The table lists distance to the site's neighbours and change in volume per atom for 8 point defects in crystals that contain phosphorus, all computed with GFN1-xTB in tblite 0.8.0.

| crystal | crystal structure | defect | mean distance to neighbours (Å) | change in volume (%) |
|---|---|---|---|---|
| Al5GaAs2P4 | Cm | 8.33% C | 2.1011 | -2.715 |
| Al6As5P | P3m1 | In-doped, cell of 36 atoms | 2.6592 | 1.004 |
| In7As2P5 | R3m | 20% Sn | 2.8219 | 3.588 |
| Al4GaP5 | I-4 | 6.67% Se | 2.5246 | 2.501 |
| B3PN2 | P3m1 | 12.5% O | 1.9628 | 3.374 |
| Al5GaAs3P2N | Cm | Sb-doped, cell of 36 atoms | 2.5535 | 0.757 |
| AlGa2As2P | Imm2 | Sb-doped, cell of 30 atoms | 2.6270 | 1.360 |
| Al3GaAsP3 | Pmm2 | Sn-doped, cell of 32 atoms | 2.6303 | 1.239 |

In7As2P5 with 20% Sn tops the table in distance to the site's neighbours with 2.8219 Å, while B3PN2 with 12.5% O sits at the bottom with 1.9628 Å. I see no consistent link between the distance to the site's neighbours and the change in volume per atom in these data.